### Calculated minimum direct gaps of crystals of space group I-4m2

Calculations with r2SCAN+D4 in VASP 6.6.1 provided the minimum direct gaps for the 7 crystals of space group I-4m2 in the following table. Structural relaxation preceded the calculations and was done with r2SCAN. From the formula alone follows the mean atomic mass, so this column is not a calculated result.

| crystal | minimum direct gap (eV) | mean atomic mass (u) |
|---|---|---|
| Al5As3P2 | 1.89 | 42.2 |
| MgZn4O5 | 1.54 | 36.6 |
| ZnCd2SeS2 | 1.49 | 72.2 |
| Al2InSb3 | 1.23 | 89.0 |
| Ga2InAs2P | 0.84 | 72.5 |
| Ga3Sb2As | 0.28 | 87.9 |
| Ga2InSb2P | 0.23 | 88.1 |

Where the mean atomic mass is higher, the minimum direct gap is in most cases smaller. Compared with Ga3Sb2As, Al2InSb3 has the higher mean atomic mass (89.0 u against 87.9 u), but its minimum direct gap, 1.23 eV, is larger than the 0.28 eV of Ga3Sb2As. At 1.89 eV, the minimum direct gap of Al5As3P2 is the largest in the table, while Ga2InSb2P has the smallest, 0.23 eV. For Al2InSb3 and Ga2InSb2P, the mean atomic mass is nearly identical (89.0 u, 88.1 u), while the minimum direct gap is 1.23 eV and 0.23 eV respectively.